**Effective hole mass and band gap of crystals that contain calcium**

This table gives calculated effective hole mass and band gap for 8 crystals that contain calcium. The method is LDA, and the calculations were done in Quantum ESPRESSO. Before these calculations, the structures had been relaxed with PBEsol. The mean atomic mass is not a calculated result. It follows from the chemical formula.

| crystal | structure | hole mass (mₑ) | band gap (eV) | mean atomic mass (u) |
|---|---|---|---|---|
| Ca2AsI | R-3m | 0.534 | 1.34 | 70 |
| CaBe2N2 | P-3m1 | 0.559 | 1.83 | 17 |
| Ca6As2PI3 | C2/m | 0.569 | 1.37 | 67 |
| Ca6AsP2I3 | C2/m | 0.601 | 1.41 | 63 |
| CaHf2PbO6 | Amm2 | 0.610 | 3.18 | 70 |
| Ca2PI | R-3m | 0.628 | 1.45 | 60 |
| Ca2SiO4 | I4/mmm | 1.118 | 4.20 | 25 |
| Rb3Ca2Cl7 | I4/mmm | 2.032 | 4.61 | 49 |

Among these crystals, Rb3Ca2Cl7 has the largest effective hole mass (2.032 mₑ) and Ca2AsI the smallest effective hole mass (0.534 mₑ). As a rule here, the band gap is larger in crystals whose effective hole mass is larger. Compare Ca6AsP2I3 with CaBe2N2. With 0.601 mₑ against 0.559 mₑ, Ca6AsP2I3 has the larger effective hole mass. Its band gap, however, is smaller, at 1.41 eV against 1.83 eV.